All values below are calculated results, not measurements: minimum direct gap and electronic permittivity of 14 crystals of space group Pmm2, obtained with PBE using VASP.

```
crystal	minimum direct gap (eV)	electronic relative permittivity
Ca2ScTaO6	3.064	4.4
ScTaSn2O6	2.146	6.1
HfTiSn2O6	1.615	6.4
CaCdSeS	1.775	5.0
Mg2HfTiO6	3.097	3.8
BC2N	1.876	5.8
ZnPbSeS	1.424	7.9
Ca2ZrTiO6	3.154	4.4
Ba2HfTiO6	2.789	5.2
CdPbTeSe	1.332	8.3
Na2TaNbO6	2.158	5.2
Ba2ScTaO6	1.602	5.0
SrTi2PbO6	2.859	5.4
Sr2HfTiO6	2.909	4.9
```

As minimum direct gap goes up, electronic permittivity mostly goes down: entries with a larger minimum direct gap usually show a lower electronic permittivity. Compare ScTaSn2O6 with Ba2ScTaO6: minimum direct gap 2.146 eV against 1.602 eV, so ScTaSn2O6 has the larger minimum direct gap. Its electronic permittivity, 6.1, is still higher than the 5.0 of Ba2ScTaO6. The largest minimum direct gap in the table belongs to Ca2ZrTiO6 (3.154 eV), the smallest to CdPbTeSe (1.332 eV).